## Computed minimum direct gaps, crystals of space group C2/m

The table lists the minimum direct gaps of 8 crystals of space group C2/m, calculated with LDA in CP2K. The geometries come from a prior relaxation with PBEsol. Mean atomic mass follows from the formula alone and is not a result of the calculations.

| crystal | mean atomic mass (u) | minimum direct gap (eV) |
|---|---|---|
| Pb5Te2Se3 | 152.81 | 0.3 |
| ScInO3 | 41.55 | 2.9 |
| Sc3In2N5 | 43.45 | 1.4 |
| ScAlO3 | 23.99 | 4.3 |
| La2YCu3O6 | 54.45 | 2.6 |
| AlGaInN3 | 42.26 | 1.3 |
| YAl4N5 | 26.69 | 2.3 |
| SiGe4 | 63.72 | 0.5 |

ScAlO3 and Pb5Te2Se3 mark the two ends of the range in minimum direct gap, with 4.3 eV and 0.3 eV. Crystals with higher mean atomic masses mostly have smaller minimum direct gaps.

Compare La2YCu3O6 and AlGaInN3. With 54.45 u, the mean atomic mass of La2YCu3O6 is higher than the 42.26 u of AlGaInN3, yet its minimum direct gap, 2.6 eV, is larger than 1.3 eV. The mean minimum direct gap is 3.3 eV among the 3 crystals that contain oxygen and 1.2 eV among the others.